Calculated lattice parameter a and lattice parameter b of crystals of space group P2/m that contain nitrogen

The following table contains 8 crystals of space group P2/m that contain nitrogen. For each, the lattice parameter a and lattice parameter b were computed with PBEsol in the unnamed plane-wave code.

| crystal | a (Å) | b (Å) |
|---|---|---|
| HfTiMo2N4 | 4.963 | 2.904 |
| Sc4Al2GaInN8 | 5.380 | 3.085 |
| Zr5HfN6 | 5.566 | 3.212 |
| ZrHfMo2N4 | 5.051 | 2.959 |
| NaScZn4N4 | 5.774 | 3.343 |
| HfNbMo2N4 | 4.979 | 2.920 |
| TaNb2N3 | 5.362 | 3.093 |
| ZrTiN2 | 5.373 | 3.105 |

The lattice parameter a ranges from 4.963 Å for HfTiMo2N4 to 5.774 Å for NaScZn4N4. Crystals with a larger lattice parameter b tend to have a larger lattice parameter a as well, although the relation is not strict. The tendency does not hold for TaNb2N3 and Sc4Al2GaInN8: with 3.093 Å the lattice parameter b of TaNb2N3 is larger than the 3.085 Å of Sc4Al2GaInN8, while the lattice parameter a of TaNb2N3, 5.362 Å, is smaller than that of Sc4Al2GaInN8, 5.380 Å. The 3 crystals that contain molybdenum have a mean lattice parameter a of 4.998 Å, compared with 5.491 Å for the remaining ones.